# Computed band gap, ionisation energy and electron affinity of sheets that contain sulfur

This table holds 12 sheets that contain sulfur. Its columns give the band gap, ionisation energy and electron affinity. All values came from PBE calculations in VASP. Before these calculations, the structures were relaxed with PBEsol.

| crystal | band gap (eV) | ionisation energy (eV) | electron affinity (eV) |
|---|---|---|---|
| W3Se2S4 | 1.87 | 5.4 | 3.55 |
| Zr2SeS3 | 0.72 | 6.0 | 5.27 |
| NbSeSBr2 | 1.46 | 5.2 | 3.74 |
| Sn3Se4S2 | 1.03 | 6.2 | 5.12 |
| CdSnAs2S6 | 1.12 | 5.7 | 4.57 |
| ZrTiSnS6 | 0.78 | 6.3 | 5.55 |
| Zr3SeS5 | 0.95 | 6.2 | 5.24 |
| SnS2 | 1.61 | 6.7 | 5.13 |
| Mo3Se2S4 | 1.73 | 5.7 | 3.92 |
| PtSnSeS3 | 1.00 | 5.7 | 4.73 |
| ZrHfSe3S | 0.42 | 5.6 | 5.17 |
| ZrHf2SeS5 | 1.01 | 6.1 | 5.14 |

- The band gap ranged from 0.42 eV for ZrHfSe3S to 1.87 eV for W3Se2S4.
- A larger band gap generally went with a smaller electron affinity. This was a tendency, not a strict rule.
- The tendency failed for ZrTiSnS6 and ZrHfSe3S. ZrTiSnS6 had a larger band gap (0.78 eV against 0.42 eV). But its electron affinity of 5.55 eV was larger than the 5.17 eV of ZrHfSe3S.
- The mean band gap was 0.78 eV for the 5 crystals that contain zirconium. It was 1.40 eV for all other crystals.